## Comparing Young's modulus, mean nearest-neighbour distance and longitudinal speed of sound in crystals that contain rhodium

What the table holds is the Young's modulus, mean nearest-neighbour distance and longitudinal speed of sound of 12 crystals that contain rhodium, and every value comes from an LDA calculation run in GPAW 26.7.0.

```
crystal      structure  Young's modulus (GPa)  mean nearest-neighbour distance (Å)  longitudinal speed of sound (km/s)
Mg4AuRh3         Im-3m                  158.4                                 2.67                                 5.0
VRh3        Cu3Au type                  457.8                                 2.64                                 6.9
NbCo2Rh         P4/mmm                  395.8                                 2.58                                 6.8
NbRh            P4/mmm                  249.9                                 2.75                                 5.9
NbRhIr2         P4/mmm                  521.6                                 2.72                                 6.0
ScRhSe    half-Heusler                  112.3                                 2.58                                 5.2
ZrRhAs    half-Heusler                  172.1                                 2.60                                 5.6
FeRh         CsCl type                  208.7                                 2.54                                 5.6
TiRhSb    half-Heusler                  164.5                                 2.61                                 5.5
LiMgRhSn         F-43m                  127.5                                 2.72                                 5.0
ScRhS     half-Heusler                  102.9                                 2.52                                 5.7
Al2CuRh         P4/mmm                  196.5                                 2.55                                 6.2
```

If we look down the Young's modulus column, NbRhIr2 has the highest Young's modulus, 521.6 GPa, while ScRhS has the lowest Young's modulus, 102.9 GPa. As a rough rule in this table, a higher longitudinal speed of sound goes along with a higher Young's modulus, with some exceptions. One exception is ScRhS against Mg4AuRh3: ScRhS has the higher longitudinal speed of sound (5.7 km/s against 5.0 km/s), yet its Young's modulus is lower, 102.9 GPa against 158.4 GPa. Next, NbCo2Rh and NbRhIr2 give us one more exception. Even though NbCo2Rh has the higher longitudinal speed of sound (6.8 km/s, compared with 6.0 km/s for NbRhIr2), the Young's modulus of NbCo2Rh is lower, at 395.8 GPa against 521.6 GPa. Here's one grouping: 3 crystals that contain niobium, with a mean Young's modulus of 389.1 GPa, and the others, with a mean of 189.0 GPa.